### Crystals of 5 elements: density, band gap and volume per atom

The following density, band gap and volume per atom values were obtained from VASP calculations with PBE. The set comprised 6 crystals of 5 elements.

| crystal | structure | density (g/cm³) | band gap (eV) | volume per atom (Å³) |
|---|---|---|---|---|
| Cu3AgPd4Pt2Ir2 | Cm | 14.19 | 0.0 | 14.6 |
| Ga3CuAg5AuSn2 | P1 | 9.04 | 0.0 | 19.1 |
| K2MgGaC6N6 | Fm-3m | 1.67 | 0.0 | 20.4 |
| NaLaMnMoO6 | P1 | 4.57 | 0.8 | 14.9 |
| NaCaGaS3O12 | R3c | 2.69 | 2.4 | 14.4 |
| NaMgSO4F | C2/c | 2.81 | 5.6 | 12.0 |

A larger band gap mostly went together with a smaller volume per atom. The trend did not hold for NaLaMnMoO6 compared with Cu3AgPd4Pt2Ir2. Although NaLaMnMoO6 had the larger band gap (0.8 eV versus 0.0 eV), its volume per atom (14.9 Å³) was larger than that of Cu3AgPd4Pt2Ir2 (14.6 Å³). Of the entries, 3 contain sodium. Their mean band gap was 2.9 eV, against 0.0 eV for the others.

Band gaps calculated with PBE were usually smaller than measured ones. With PBE, calculated volumes were usually somewhat above measured ones, and densities correspondingly somewhat below.